# Computed distance to the site's neighbours and change in volume per atom for sulfur-doped crystals that contain nitrogen

For 14 sulfur-doped crystals that contain nitrogen, the distance to the site's neighbours and change in volume per atom were calculated with GFN1-xTB, using tblite 0.8.0. The results are given in the following table.

```
crystal  crystal structure                     defect  mean distance to neighbours (Å)  change in volume (%)
B3AsN2                P3m1  S-doped, cell of 24 atoms                             1.97                  0.01
Ti6C5N                C2/m  S-doped, cell of 36 atoms                             2.33                  2.96
B3P2N               Cmc2_1  S-doped, cell of 48 atoms                             1.89                  3.63
Ti4CN3               Pm-3m  S-doped, cell of 32 atoms                             2.30                  3.96
ScIn5N6                 R3  S-doped, cell of 24 atoms                             2.45                  4.00
TiN              rock salt  S-doped, cell of 32 atoms                             2.32                  4.23
Si3N4                I-43d  S-doped, cell of 28 atoms                             2.20                  4.38
Ti2CN                 R-3m  S-doped, cell of 28 atoms                             2.32                  4.42
HfTi4N5               C2/m  S-doped, cell of 30 atoms                             2.34                  4.59
BN                wurtzite  S-doped, cell of 36 atoms                             1.77                  4.66
Si5GeN8                 Cc  S-doped, cell of 28 atoms                             2.18                  4.75
Ti8CN3                Cmmm  S-doped, cell of 24 atoms                             2.32                  5.37
Ti3CN2               P-3m1  S-doped, cell of 24 atoms                             2.31                  5.37
B2PN                    Cm  S-doped, cell of 24 atoms                             1.98                  6.92
```

No clear relation between the change in volume per atom and the distance to the site's neighbours was evident in this table. Among these crystals, S-doped B3AsN2 had the smallest change in volume per atom (0.01 %) and S-doped B2PN the largest (6.92 %).